Crystals of three elements compared by band gap and effective hole mass

Below are 17 crystals of three elements. The band gap and effective hole mass shown for them are LDA results from CP2K. All structures had already been relaxed with PBEsol. The values here were calculated on those structures.

```
crystal,band gap (eV),hole mass (mₑ)
Y4SO5 (P2_12_12),2.872,1.037
TiGeO4 (Pmn2_1),1.489,1.711
MgHgS2 (P3m1),0.578,0.240
B8P7N (P3m1),0.749,0.378
Ga3AsP2 (Cc),1.143,0.151
Al4Sb3As (Cm),0.767,0.185
Sc3Al2N5 (C2/m),0.444,0.424
GaInO3 (R3c),1.639,1.488
MgGeO3 (R-3),3.758,1.949
Mg3Zn5O8 (Cm),1.387,0.670
Mg2MnSe3 (Immm),0.744,0.473
Al7GaP8 (R3m),1.411,0.422
AlB2N3 (Cmc2_1),4.945,0.697
CsInTe3 (P2_1/c),0.897,1.016
LaY3O6 (Cm),3.939,0.991
ZnCd3Te4 (P3m1),0.660,0.160
Mn2SeS (C2/m),0.424,0.214
```

In the table, MgGeO3 has the largest effective hole mass. That value is 1.949 mₑ. At the other end sits Ga3AsP2, with 0.151 mₑ. The band gap and the effective hole mass tend to move together. A larger band gap usually comes with a larger effective hole mass. There can be exceptions. Ga3AsP2 and Sc3Al2N5 break the pattern. The band gap of Ga3AsP2 is larger: 1.143 eV against 0.444 eV. But its effective hole mass is smaller: 0.151 mₑ against 0.424 mₑ. Likewise for AlB2N3 compared with TiGeO4. The larger band gap belongs to AlB2N3, with 4.945 eV against 1.489 eV. Its effective hole mass should then follow the tendency. Instead it is smaller, with 0.697 mₑ against 1.711 mₑ for TiGeO4. Now split the table. 6 crystals contain oxygen. Their mean effective hole mass is 1.308 mₑ. The others average 0.396 mₑ.